### Computed values of band gaps, crystals that contain phosphorus

For 9 crystals that contain phosphorus, we calculated the band gaps with r2SCAN, using VASP. The results are collected in the following table. Before these calculations, all structures were relaxed with LDA. The column with the mean atomic mass needs no calculation, since the formula alone determines it.

```
crystal     structure  mean atomic mass (u)  band gap (eV)
AlSbAsP           R3m                  63.7           0.00
Ta2PC          P4/mmm                 101.2           0.00
Mn2P2O7          C2/m                  25.8           2.85
GaAlP2           P3m1                  39.7           1.88
In4As3P         I-42m                  89.4           0.56
TaNbWP3          P3m1                  91.8           0.00
B3PN2            Imm2                  15.2           0.79
In3AsP2          P3m1                  80.2           0.82
In5SbAs2P2        R3m                  90.8           0.00
```

In most cases, the crystal with the larger band gap has the lower mean atomic mass. This does not hold for GaAlP2 and B3PN2. The band gap of GaAlP2 is larger (1.88 eV against 0.79 eV), but its mean atomic mass of 39.7 u is higher than the 15.2 u of B3PN2.